Scope: 10 crystals that contain niobium. Quantities: density, mean nearest-neighbour distance, Drude plasma energy and Fermi velocity. Method: PBE, run in VASP 6.6.1.

```
crystal  structure  density (g/cm³)  mean nearest-neighbour distance (Å)  Drude plasma energy (eV)  mean Fermi velocity (×10⁵ m/s)
NbAlN2        P3m1              5.1                               1.9536                     3.160                           3.059
NbCrN2        P3m1              6.0                               1.9371                     4.019                           3.336
NbCrCN         R3m              7.1                               2.1019                     4.227                           4.010
TaNbGe        P3m1             10.4                               2.6505                     4.438                           4.136
TaNbGe2       R-3m              9.6                               2.6283                     4.780                           4.491
TaNb3        Fm-3m             10.5                               2.8672                     8.827                           5.219
Ta3Nb        Fm-3m             14.5                               2.8720                     8.722                           5.455
NbW           Imma             13.5                               2.7772                     7.128                           6.610
NbW3         Fm-3m             16.2                               2.7793                     7.170                           7.594
NbW      CsCl type             13.5                               2.8047                     8.097                           7.748
```

Crystals with a larger mean nearest-neighbour distance mostly have a higher Drude plasma energy as well. Compare NbAlN2 and NbCrN2. The mean nearest-neighbour distance is 1.9536 Å for NbAlN2 and 1.9371 Å for NbCrN2, and the Drude plasma energy is 3.160 eV for NbAlN2 and 4.019 eV for NbCrN2. The crystal with the larger mean nearest-neighbour distance thus has the lower Drude plasma energy, against the tendency. TaNb3 has the highest Drude plasma energy in the table, 8.827 eV, and NbAlN2 the lowest, 3.160 eV. PBE tends to overestimate volumes slightly. The densities are therefore slightly too low.